The following table gives calculated values for the maximum shift of a host atom and outward shift of the neighbours of 16 arsenic vacancies in crystals that contain arsenic. The calculations were carried out in the unnamed plane-wave code with PBEsol.

| crystal | crystal structure | defect | max. shift of a host atom (Å) | mean outward shift of neighbours (Å) |
|---|---|---|---|---|
| LuAsO4 | I4_1/amd | As vacancy, cell of 47 atoms | 1.8 | −0.44 |
| In2CdSiAs4 | I-42m | As vacancy, cell of 31 atoms | 0.8 | −0.34 |
| In2AsP | P-4m2 | As vacancy, cell of 31 atoms | 0.5 | −0.34 |
| Ga4As3P | Amm2 | As vacancy (site 1 of 2), −1.5% biaxial strain in the (001) plane, cell of 47 atoms | 0.6 | −0.33 |
| GaInAs2 | P3m1 | As vacancy (site 3 of 6), cell of 47 atoms | 1.1 | −0.27 |
| AlGa2InAs4 | P-4m2 | As vacancy (next to 2 Ga and 2 In), cell of 63 atoms | 0.6 | −0.24 |
| Ga3AlAs4 | Cm | As vacancy (site 4 of 4), +1% biaxial strain in the (001) plane, cell of 31 atoms | 0.6 | −0.24 |
| GaIn2As2P | Cm | As vacancy (next to 1 Ga and 3 In), cell of 35 atoms | 0.5 | −0.22 |
| Al2GaB2As5 | Imm2 | As vacancy (next to 2 B and 2 Ga), cell of 49 atoms | 0.6 | −0.11 |
| CsCd4As3 | R-3m | As vacancy (4-fold site), cell of 31 atoms | 1.0 | −0.09 |
| CdSnAs2 | P-4m2 | As vacancy, cell of 31 atoms | 0.4 | −0.09 |
| LiAuAsCl | Pmmn | As vacancy, cell of 31 atoms | 0.5 | −0.03 |
| Hf3As2S3 | P-62m | As vacancy, cell of 23 atoms | 0.3 | 0.19 |
| In7Sb2As5 | Immm | As vacancy (site 1 of 3), cell of 27 atoms | 0.2 | 0.20 |
| AlAs | NiAs type | As vacancy, cell of 71 atoms | 0.2 | 0.21 |
| BaHfAs2 | R-3m | As vacancy, cell of 27 atoms | 0.3 | 0.28 |

The outward shift of the neighbours ranges from −0.44 Å for the As vacancy in LuAsO4 to 0.28 Å for the As vacancy in BaHfAs2. The table suggests an inverse connection between maximum shift of a host atom and outward shift of the neighbours. Crystals with a larger maximum shift of a host atom usually show a smaller outward shift of the neighbours. Not every crystal fits this picture. For the As vacancy in CsCd4As3 the maximum shift of a host atom is 1.0 Å, which is larger than the 0.5 Å of the As vacancy in In2AsP, but for the As vacancy in In2AsP the outward shift of the neighbours is −0.34 Å, and that of the As vacancy in CsCd4As3, −0.09 Å, is larger. Averaged over the 3 crystals that contain phosphorus, the outward shift of the neighbours comes to −0.30 Å, compared with −0.07 Å for the others.